Films with (10-10) faces: calculated density of states near the Fermi level and work function

Below are 9 films with (10-10) faces with their density of states near the Fermi level and work function, as calculated using the unnamed code with r2SCAN+D3(BJ).

```
crystal             crystal structure                     film  DOS within 0.2 eV of the Fermi level (states/eV per atom)  work function (eV)
ScCuSi(10-10)                       –  11 Å, Sc at the surface                                                       0.25                 3.1
WMoN2(10-10)                    P-3m1                    7.3 Å                                                       0.35                 4.5
Sc2VN3(10-10)                   P-3m1                   13.3 Å                                                       0.37                 2.9
Zn2Al7(10-10)                   P-31m                    4.2 Å                                                       0.37                 4.4
HfAl2(10-10)                 P6_3/mmc                   13.6 Å                                                       0.38                 3.9
MgSc2Cu3Si3(10-10)                  –  11 Å, Mg at the surface                                                       0.41                 4.0
LiSc2Cu3Si3(10-10)                  –  11 Å, Li at the surface                                                       0.45                 3.9
Sc2CdCu3Si3(10-10)                  –  11 Å, Cd at the surface                                                       0.45                 4.5
LiZrTa(10-10)                P6_3/mmc                   16.5 Å                                                       0.70                 3.4
```

Work function and density of states near the Fermi level do not appear to be related in any clear way here.